### Elastic constant C12, formation energy and Young's modulus for a set of crystals that contain tungsten

For 9 crystals that contain tungsten, elastic constant C12, formation energy and Young's modulus were computed at the PET-OMAD-S level using UPET and are summarized in the table.

| crystal | structure | C12 (GPa) | formation energy (eV/atom) | Young's modulus (GPa) |
|---|---|---|---|---|
| WSn2 | P6_222 | 85.9 | 0.41 | 178 |
| ZrWC | P3m1 | 118.2 | -0.41 | 204 |
| TiTaAl5W | P4/mmm | 134.9 | -0.21 | 179 |
| V2W | cubic Laves | 168.1 | -0.04 | 223 |
| Ta2WMo2C5 | P3m1 | 171.3 | -0.26 | 465 |
| Ta4WC5 | I4/m | 204.3 | -0.51 | 385 |
| TaW2CN2 | P-6m2 | 211.6 | -0.68 | 522 |
| TaRuW2 | F-43m | 214.3 | -0.05 | 286 |
| VWN | P4/nmm | 345.0 | -0.48 | 352 |

The formation energy of WSn2, 0.41 eV/atom, is the maximum of the set. The minimum, -0.68 eV/atom, belongs to TaW2CN2. In most cases the Young's modulus is lower where the formation energy is higher.

Compared with TiTaAl5W, V2W has a higher formation energy (-0.04 eV/atom against -0.21 eV/atom), while its Young's modulus is higher (223 GPa against 179 GPa). Ta2WMo2C5 and VWN also depart from the trend. Ta2WMo2C5 has the higher formation energy (-0.26 eV/atom against -0.48 eV/atom), but its Young's modulus is higher than that of VWN (465 GPa against 352 GPa).